**Density and mean nearest-neighbour distance of crystals that contain selenium**

Calculations with vdW-DF-cx in SIESTA 5.4.2 provided the density and mean nearest-neighbour distance of the 11 crystals that contain selenium in the table. The mean atomic mass is not a calculated result but follows directly from the chemical formula.

| crystal | structure | density (g/cm³) | mean nearest-neighbour distance (Å) | mean atomic mass (u) |
|---|---|---|---|---|
| AlTlCu2SeS3 | P1 | 5.2 | 2.347 | 66.7 |
| MgZn5Te3Se3 | P3m1 | 5.0 | 2.539 | 80.9 |
| Zn3Cd5Se7S | R3m | 5.3 | 2.554 | 83.9 |
| NbMoSnSe6 | P3m1 | 6.3 | 2.640 | 86.8 |
| HfSe2 | R-3m | 7.4 | 2.667 | 112.1 |
| Hf4Te3Se3S2 | P3m1 | 7.7 | 2.693 | 116.5 |
| Sn3TeSe4S | Cm | 5.7 | 2.725 | 92.4 |
| Lu2SeS | P4/mmm | 9.3 | 2.735 | 115.2 |
| Na5InSe4 | P2_1/m | 3.4 | 2.781 | 54.6 |
| LuSe | rock salt | 9.6 | 2.796 | 127.0 |
| MgSnTeSe | P4/mmm | 5.3 | 2.987 | 87.4 |

For most pairs of crystals in the table, the one with the higher density also has the higher mean atomic mass. Compared with MgZn5Te3Se3, AlTlCu2SeS3 has a higher density (5.2 g/cm³ against 5.0 g/cm³) and nevertheless a lower mean atomic mass (66.7 u against 80.9 u).

The lower density of MgZn5Te3Se3 relative to AlTlCu2SeS3 despite its heavier atoms is explained by the volume per atom: 26.973 Å³ for MgZn5Te3Se3 and 21.373 Å³ for AlTlCu2SeS3. The density ranges from 3.4 g/cm³ for Na5InSe4 to 9.6 g/cm³ for LuSe.